# Crystals that contain niobium, calculated formation energy, mean nearest-neighbour distance and density

The table lists formation energy, mean nearest-neighbour distance and density for 7 crystals that contain niobium, calculated with r2SCAN in the unnamed plane-wave code.

| crystal | structure | formation energy (eV/atom) | mean nearest-neighbour distance (Å) | density (g/cm³) |
|---|---|---|---|---|
| NbMo2CN2 | P3m1 | −0.6029 | 2.1778 | 8.6 |
| Zr2NbAl3N6 | P3m1 | −1.3985 | 2.1106 | 6.1 |
| Ba2NbRuO6 | P4/mmm | −2.6577 | 2.1605 | 7.0 |
| TiNb5Ru7W | Amm2 | −0.2507 | 2.6308 | 10.7 |
| Ti5NbO10 | Amm2 | −3.0706 | 1.9316 | 4.4 |
| Nb3Sb2 | R-3m | −0.2783 | 2.8736 | 8.1 |
| Nb3Ag | Cmmm | 0.0650 | 2.7812 | 9.0 |

The formation energy and the density largely follow each other: a higher formation energy usually comes with a higher density. An exception: the formation energy of Zr2NbAl3N6 is higher than that of Ba2NbRuO6 (−1.3985 eV/atom against −2.6577 eV/atom), whereas its density is lower (6.1 g/cm³ against 7.0 g/cm³).